Computed maximum atomic spin moment and maximum gap near the Fermi level for indium-doped crystals that contain oxygen

I've put the maximum atomic spin moment and maximum gap near the Fermi level of 12 indium-doped crystals that contain oxygen into the table below. The figures come from PBEsol calculations run in the unnamed plane-wave code.

| crystal | crystal structure | defect | max. spin moment of an atom (μB) | max. gap near the Fermi level (eV) |
|---|---|---|---|---|
| CaTiGeO5 | C2/c | In-doped, cell of 32 atoms | 0.2 | 3.09 |
| Ta2O5 | C2/c | In-doped, cell of 28 atoms | 0.6 | 2.87 |
| Sr4SnO6 | R-3c | In-doped, cell of 44 atoms | 0.1 | 3.13 |
| HfGeO4 | F-43m | In-doped, cell of 24 atoms | 0.2 | 3.79 |
| SiGe3O8 | C2 | In-doped, cell of 24 atoms | 0.2 | 3.43 |
| TiNiO3 | R-3 | In-doped, cell of 40 atoms | 1.4 | 0.80 |
| Ge2N2O | Cmc2_1 | In-doped, cell of 40 atoms | 0.2 | 2.43 |
| YNbGe2O8 | I-4 | In-doped, cell of 24 atoms | 0.1 | 2.93 |
| SiGeO4 | C222_1 | In-doped, cell of 24 atoms | 0.2 | 3.66 |
| BiFeO3 | R3c | In-doped, cell of 40 atoms | 3.6 | 0.87 |
| ZrO2 | Pca2_1 | In-doped, cell of 24 atoms | 0.1 | 3.84 |
| La2Ti2O7 | Cmc2_1 | In-doped, cell of 44 atoms | 0.4 | 2.48 |

On the whole, crystals with a larger maximum gap near the Fermi level have a smaller maximum atomic spin moment, though not without exceptions. Take In-doped HfGeO4 and In-doped YNbGe2O8, which do not fit: the maximum gap near the Fermi level of In-doped HfGeO4 is larger (3.79 eV, against 2.93 eV for In-doped YNbGe2O8), whilst its maximum atomic spin moment is larger (0.2 μB, against 0.1 μB).